## The formation energy and mean nearest-neighbour distance of crystals of space group I-4

This table collects the formation energy and mean nearest-neighbour distance of 8 crystals of space group I-4. Each value was calculated in VASP 6.6.1 with r2SCAN.

| crystal | formation energy (eV/atom) | mean nearest-neighbour distance (Å) |
|---|---|---|
| BaCaGe2H4O8 | -1.9620 | 1.442 |
| YScGa2N4 | -1.1385 | 2.027 |
| AlAu2BSe4 | -0.2652 | 2.256 |
| ZnGa2S4 | -0.8977 | 2.292 |
| MgCdSi2As4 | -0.3160 | 2.430 |
| ZrHfTiSiSe8 | -0.9925 | 2.443 |
| Be2GeSnSb4 | -0.0026 | 2.527 |
| HfGe5Pb4 | 0.2780 | 2.694 |

- Crystals with a larger mean nearest-neighbour distance tend to have a higher formation energy as well.
- One counterexample is ZrHfTiSiSe8, whose mean nearest-neighbour distance of 2.443 Å is larger than that of AlAu2BSe4 (2.256 Å). Its formation energy of -0.9925 eV/atom is nevertheless lower than the -0.2652 eV/atom found for AlAu2BSe4.
- Among these crystals, HfGe5Pb4 has the highest formation energy, at 0.2780 eV/atom, and BaCaGe2H4O8 the lowest, at -1.9620 eV/atom.